Results for point defects in crystals that contain antimony: maximum gap near the Fermi level and change in volume per atom

The table lists maximum gap near the Fermi level and change in volume per atom for 19 point defects in crystals that contain antimony. We compute all values with PBE in the unnamed plane-wave code.

| crystal | crystal structure | defect | max. gap near the Fermi level (eV) | change in volume (%) |
|---|---|---|---|---|
| BaSb2O6 | P-31m | Ca-doped, cell of 54 atoms | 2.836 | -2.146 |
| K2Al2Sb2O7 | P-3m1 | Sn-doped, cell of 26 atoms | 2.371 | 1.112 |
| ZnSb2O4 | P4_2/mbc | Al-doped, cell of 28 atoms | 2.212 | -5.765 |
| Ba2LaSbO6 | R-3 | F-doped, cell of 40 atoms | 2.186 | 1.747 |
| NaLiNbSbO6 | R3 | Mo-doped, cell of 40 atoms | 2.148 | 0.254 |
| CaSb2O6 | P-31m | 4.17% N | 1.386 | 0.536 |
| Ti4Co4SbAs3 | P-43m | Ta-doped, cell of 24 atoms | 1.186 | 0.722 |
| Al5BiSb4 | I-4m2 | Te-doped, cell of 50 atoms | 0.860 | 0.585 |
| Al4SbAsP2 | Pm | 12.5% Si | 0.668 | 0.512 |
| KBa4Sb3O | Fmmm | Y-doped, cell of 36 atoms | 0.573 | -1.952 |
| KSbSe2 | P2/c | Bi-doped, cell of 32 atoms | 0.501 | 1.954 |
| Al5Sb2As2P | Cm | Sn-doped, cell of 30 atoms | 0.448 | 0.026 |
| Al4SbAs2P | P-42m | N-doped, cell of 64 atoms | 0.421 | -1.964 |
| BiSbTe2Se | P-1 | P-doped, cell of 30 atoms | 0.361 | -3.546 |
| Al2SbAs | Cm | 4.17% Ge | 0.359 | 0.377 |
| Mg3SbAs | Pmm2 | Na-doped, cell of 30 atoms | 0.289 | 0.198 |
| SrLiSbS3 | P2_1/c | Ni-doped, cell of 24 atoms | 0.287 | -1.895 |
| Ga7Sb3As3P | P1 | Be-doped, cell of 28 atoms | 0.250 | -2.323 |
| GeSb2Te4 | R3m | I-doped, cell of 28 atoms | 0.230 | 2.931 |

The maximum gap near the Fermi level and the change in volume per atom vary here without any clear connection. A close match in maximum gap near the Fermi level (0.361 eV for P-doped BiSbTe2Se, 0.359 eV for Al2SbAs with 4.17% Ge) goes with a clear difference in change in volume per atom (-3.546 % against 0.377 %). For the maximum gap near the Fermi level, Ca-doped BaSb2O6 leads the table with 2.836 eV, and I-doped GeSb2Te4 comes last with 0.230 eV.